# Exercise: electron affinity and ionisation energy for single layers that contain phosphorus

This exercise uses 11 single layers that contain phosphorus. Their electron affinity and ionisation energy come from calculations with PBE in VASP 6.6.1.

| crystal | electron affinity (eV) | ionisation energy (eV) |
|---|---|---|
| P2SeS2 | 3.66 | 5.89 |
| Si2AsP | 3.72 | 5.49 |
| MgSnP2S6 | 3.85 | 5.79 |
| SiP | 3.93 | 5.83 |
| Si3AsP2 | 3.93 | 5.66 |
| Ge2AsP | 3.93 | 5.44 |
| Si2GeP3 | 4.00 | 5.78 |
| GaP | 4.12 | 5.33 |
| SiGe5P6 | 4.15 | 5.72 |
| BP | 4.22 | 5.13 |
| BiPS3 | 5.29 | 5.94 |

Is the electron affinity related to the ionisation energy here? The table shows no clear link. BiPS3 has the highest ionisation energy in the table, 5.94 eV. The lowest ionisation energy belongs to BP, with 5.13 eV. 3 crystals in the table contain sulfur. Their mean ionisation energy is 5.87 eV. The other crystals have a mean ionisation energy of 5.55 eV.